**Computed values of density of states near the Fermi level and formation energy: crystals that contain barium**

Calculations with r2SCAN in VASP gave the density of states near the Fermi level and formation energy shown here for 11 crystals that contain barium.

```
crystal              DOS within 0.2 eV of the Fermi level (states/eV per atom)  formation energy (eV/atom)
Ba3Cu (Cmmm)                                                              1.37                       0.087
BaNa6P (R-3m)                                                             0.49                      −0.109
Ba3Al2Sn2 (Immm)                                                          0.33                      −0.642
BaIrGe (P4/nmm)                                                           0.63                      −0.690
BaCaPd4As4 (I4/mmm)                                                       0.29                      −0.792
BaPt4Si4 (I4/m)                                                           0.24                      −0.879
Ba4BiSb (I4mm)                                                            0.46                      −1.040
BaCuTe2 (P4/nmm)                                                          0.21                      −1.084
Ba2Cu3O5 (Cmmm)                                                           0.32                      −1.630
BaTaAsO2 (P4/mmm)                                                         0.17                      −2.052
Ba2FeBiO6 (Fm-3m)                                                         0.10                      −2.111
```

A higher density of states near the Fermi level mostly goes with a higher formation energy in this set. The tendency does not hold in every case. Compare Ba4BiSb and BaCaPd4As4: the former has the higher density of states near the Fermi level (0.46 states/eV per atom against 0.29 states/eV per atom), but its formation energy is lower (−1.040 eV/atom against −0.792 eV/atom). Splitting the table into the 3 crystals that contain oxygen and the rest gives a mean density of states near the Fermi level of 0.20 states/eV per atom for the first group and 0.50 states/eV per atom for the second. Not all of the crystals listed are necessarily obtainable, and calculations of this kind cannot decide this. Some exist only on paper.